Maximum atomic spin moments in a set of crystals that contain manganese

Using VASP with PBEsol, the maximum atomic spin moments of 13 crystals that contain manganese were calculated, and they are listed in the following table. The column for mean atomic mass follows from the formula of each crystal and does not depend on the calculations.

```
crystal              max. spin moment of an atom (μB)  mean atomic mass (u)
Mn3Ga (P6_3/mmc)                                 1.04                 58.63
MnFe7 (Cmmm)                                     2.14                 55.73
Mn6ZnAgN2 (P4/mmm)                               3.19                 53.09
MnCo2Ni4Pt (I4/mmm)                              3.21                 75.33
MnFePd (P3m1)                                    3.25                 72.40
Mn2Ni3Pd3 (P4mm)                                 3.60                 75.65
MnIn2FeCu4 (R-3m)                                3.60                 74.33
MnSe (Cmc2_1)                                    4.02                 66.95
Sc2MnSe4 (spinel)                                4.17                 65.82
Cs2MnSe2 (Ibam)                                  4.19                 95.74
MnZn5O6 (P3m1)                                   4.28                 39.82
MnZnCl2F2 (Cmmm)                                 4.42                 38.20
EuMnCoAs2 (I-4m2)                                6.49                 83.14
```

The maximum atomic spin moment ranges from 1.04 μB for Mn3Ga to 6.49 μB for EuMnCoAs2. Comparing the maximum atomic spin moment with the mean atomic mass across the table reveals no clear pattern. Sc2MnSe4 and Cs2MnSe2 have nearly the same maximum atomic spin moment (4.17 μB and 4.19 μB) but clearly different mean atomic masses (65.82 u and 95.74 u).